Minimum direct gaps of crystals that contain gallium

For 13 crystals that contain gallium, the minimum direct gaps were calculated with PBE. The calculations were run in GPAW, and the results are collected in the table. The crystal structures had been relaxed with PBE+D3(BJ) before these calculations. No calculation is needed for the mean atomic mass, which is given by the formula.

```
crystal,minimum direct gap (eV),mean atomic mass (u)
GaInSe2 (R3m),0.34,86
GaIn3Se3S (P3m1),0.40,85
Ga4Te2SeS (Pm),0.60,81
Ga4TeSe2S (P3m1),0.36,75
GaAuCl4 (C2/m),1.28,68
Ga2SeS (P-3m1),1.22,63
GaAgCl4 (C2/m),1.98,53
GaS (R3m),1.64,51
GaCuCl4 (C2/m),0.78,46
LiGaCl4 (C2/m),3.23,36
ScGaO3 (P3m1),1.76,33
GaAgH4O4 (P2/m),1.04,25
LiGaH4O4 (P2/m),3.42,14
```

The minimum direct gap of LiGaH4O4, 3.42 eV, is the largest value in the table. At the other end, 0.34 eV is obtained for GaInSe2. When the crystals are compared by mean atomic mass, those with the higher values are mostly found to have a smaller minimum direct gap. This does not hold for every pair. GaAgCl4 has a higher mean atomic mass than GaAgH4O4 (53 u against 25 u), but a larger minimum direct gap (1.98 eV against 1.04 eV).